Calculations with revTPSS, performed in VASP, provide the band gaps of the 7 crystals that contain oxygen tabulated below. The crystal structures had been relaxed with PBE beforehand. The mean atomic mass in the table is not a calculated result but follows directly from the chemical formula.

```
crystal    structure  band gap (eV)  mean atomic mass (u)
CdBi2O6     P4_2/mnm            0.0                 69.60
Ba2ZrHfO6     P4/mmm            3.3                 64.04
Ta2O5           Pbam            3.0                 63.13
WO3          P-42_1m            1.1                 57.96
AlBiO3          C2/m            1.4                 56.79
AlAsO4        P3_121            4.0                 27.65
Na5CoSO2      P4/mmm            0.9                 26.44
```

The band gap and the mean atomic mass do not appear to be related in any systematic way for these crystals. Of all crystals listed, AlAsO4 shows the largest band gap (4.0 eV). At the other end of the range stands CdBi2O6, with 0.0 eV.